To get a feel for how such data can be read, we start from a table of 8 oxygen interstitials in crystals that contain silicon. Their maximum shift of a host atom and defect formation energy were calculated with SevenNet-0 in SevenNet.

```
crystal,crystal structure,defect,max. shift of a host atom (Å),defect formation energy (eV)
Zr2Ti2Si3Ge,Pm,"O interstitial, cell of 33 atoms",0.33,-2.0
SrSi2,I4_1/amd,"O interstitial, cell of 31 atoms",0.33,-3.7
NaAlSi,P4/nmm,"O interstitial, cell of 25 atoms",0.34,-3.5
Si,Ia-3,"O interstitial, cell of 33 atoms",0.40,-2.9
Pd2PtIrSi4,Pm,"O interstitial, cell of 33 atoms",0.45,-1.2
Li2SiO3,Cmc2_1,"O interstitial, cell of 49 atoms",0.74,1.9
Sc2TiSiO7,Cm,"O interstitial, cell of 34 atoms",0.93,1.1
ScInSiGeO7,P1,"O interstitial, cell of 34 atoms",0.97,1.6
```

Among the crystals listed, 3 contain oxygen. Their maximum shift of a host atom averages 0.88 Å, compared with 0.37 Å for the others. There is a clear trend between the maximum shift of a host atom and the defect formation energy. On the whole, the crystals with a larger maximum shift of a host atom also show a higher defect formation energy. Not every pair follows the trend, however. The O interstitial in NaAlSi has a larger maximum shift of a host atom than the O interstitial in Zr2Ti2Si3Ge, with 0.34 Å compared with 0.33 Å, but its defect formation energy of -3.5 eV is lower than the -2.0 eV of the O interstitial in Zr2Ti2Si3Ge.

The defect energies shown are for neutral defects, with atoms exchanged with the pure elements.